### The density, mean nearest-neighbour distance and formation energy of crystals that contain silicon from calculation

This table holds calculated density, mean nearest-neighbour distance and formation energy for 11 crystals that contain silicon. The calculations used PET-OMAD-S and were run in UPET 0.3.1. The mean atomic mass column is derived from the formulas, not from the calculations.

```
crystal           mean atomic mass (u)  density (g/cm³)  mean nearest-neighbour distance (Å)  formation energy (eV/atom)
Si2GeP4 (P2_1/m)                    36            2.764                                 2.26                       0.124
Al2Si (P-3m1)                       27            2.948                                 2.72                       0.121
Si8Sn3C (Cm)                        49            3.914                                 2.23                       0.154
Cd2SiSnP4 (I-4)                     62            4.487                                 2.36                      -0.145
Si3Ge2SnC2 (Pm)                     47            4.916                                 2.07                       0.186
ZrSi2Ge3 (Cm)                       61            5.043                                 2.44                      -0.035
ScVSiGe (Pmc2_1)                    49            5.264                                 2.51                      -0.521
Si2GeSn2C3 (R3m)                    50            5.378                                 2.05                       0.373
LuNbSi2 (Pmc2_1)                    81            7.991                                 2.55                      -0.701
W2Si3Ge (Cm)                        87           10.553                                 2.60                      -0.328
Pt2SiGe (Pmn2_1)                   123           13.150                                 2.46                      -0.623
```

Of the crystals in the table, Al2Si has the largest mean nearest-neighbour distance, at 2.72 Å, and Si2GeSn2C3 has the smallest mean nearest-neighbour distance, at 2.05 Å. The formation energy and the mean nearest-neighbour distance tend to move in opposite directions in this set. The tendency does not hold for Al2Si and Pt2SiGe. With 0.121 eV/atom against -0.623 eV/atom, Al2Si has the higher formation energy, but its mean nearest-neighbour distance, 2.72 Å, is larger than that of Pt2SiGe, 2.46 Å.